## Crystals of space group Amm2 with their calculated formation energy, mean nearest-neighbour distance and band gap

The table lists the formation energy, mean nearest-neighbour distance and band gap of 8 crystals of space group Amm2. All values were calculated with LAK in VASP.

| crystal | formation energy (eV/atom) | mean nearest-neighbour distance (Å) | band gap (eV) |
|---|---|---|---|
| AlGa3Bi2P2 | −0.1722 | 2.5324 | 0.000 |
| Mo2Si3Ge | −0.2712 | 2.6128 | 0.000 |
| Al2In2Sb3As | −0.3013 | 2.6799 | 0.355 |
| Y3Sc3FeP2 | −0.5805 | 2.7961 | 0.000 |
| KYSn2O6 | −2.4113 | 2.1385 | 2.490 |
| KYTi2O6 | −3.3501 | 2.0413 | 2.547 |
| KYZr2O6 | −3.4857 | 2.1501 | 4.302 |
| KYHf2O6 | −3.5953 | 2.1395 | 4.681 |

The formation energy ranges from −3.5953 eV/atom for KYHf2O6 to −0.1722 eV/atom for AlGa3Bi2P2. Crystals with a larger band gap tend to have a lower formation energy. Compare Al2In2Sb3As with Y3Sc3FeP2. With 0.355 eV against 0.000 eV, Al2In2Sb3As has the larger band gap. Its formation energy, however, is higher, at −0.3013 eV/atom against −0.5805 eV/atom.